Here are calculated band gap and phonon-limited electron mobility at 300 K for 9 crystals of three elements. The calculations were done with r2SCAN in VASP 6.6.1. The mobility also draws on other calculations: HSE06 bands from VASP, and GGA electron–phonon couplings from Quantum ESPRESSO.

| crystal | structure | band gap (eV) | electron mobility at 300 K (cm²/(V s)) |
|---|---|---|---|
| SrZn2N2 | P-3m1 | 0.937 | 835.8 |
| MgGeN2 | I-42d | 3.163 | 775.1 |
| LiMgN | half-Heusler | 3.014 | 347.5 |
| HfPdSn | half-Heusler | 0.493 | 224.2 |
| SrCaTe2 | R-3m | 2.039 | 72.5 |
| Ca2SeS | P-4m2 | 3.501 | 70.3 |
| AlPSe4 | I-4 | 1.693 | 57.6 |
| Zr2CN4 | P-3m1 | 2.334 | 35.6 |
| ZrTeO | P4/nmm | 0.901 | 20.3 |

Between phonon-limited electron mobility at 300 K and band gap there is no clear pattern in this table. Phonon-limited electron mobility at 300 K ranges from 20.3 cm²/(V s) for ZrTeO up to 835.8 cm²/(V s) for SrZn2N2.